# Crystals with the cubic perovskite structure that contain oxygen and their calculated minimum direct gap, lattice parameter a and density

Calculations with r2SCAN in VASP 6.6.1 have given us the minimum direct gap, lattice parameter a and density of 10 crystals with the cubic perovskite structure that contain oxygen, which are set out in the table below. The column for mean atomic mass is derived from the formulas alone and required no calculation.

```
crystal  minimum direct gap (eV)  a (Å)  density (g/cm³)  mean atomic mass (u)
HfPbO3                     2.929   4.11            10.37                 86.74
GaBiO3                     2.364   3.86             9.43                 65.34
LaGaO3                     4.126   3.88             7.28                 51.33
NaTaO3                     3.542   3.95             6.79                 50.39
LiTaO3                     3.629   3.94             6.43                 47.18
BaCeO3                     2.636   4.44             6.17                 65.09
GeSiO3                     2.828   3.58             5.39                 29.74
CaSnO3                     3.577   4.02             5.29                 41.36
MgSnO3                     2.866   3.98             5.02                 38.20
LiNbO3                     2.954   3.93             4.04                 29.57
```

On the whole, crystals with a higher mean atomic mass also tend to have a higher density, although the trend is not without exceptions. This tendency does not hold everywhere. BaCeO3 has a higher mean atomic mass than NaTaO3 (65.09 u against 50.39 u), yet its density of 6.17 g/cm³ is lower than the 6.79 g/cm³ of NaTaO3. That BaCeO3 is less dense than NaTaO3 even though its atoms are heavier follows from the volume per atom, 17.5 Å³ for BaCeO3 against 12.3 Å³ for NaTaO3. With density given by mass over volume per atom, the larger volume of BaCeO3 settles the comparison. Among these crystals, HfPbO3 has the highest density, at 10.37 g/cm³, while LiNbO3 has the lowest, at 4.04 g/cm³.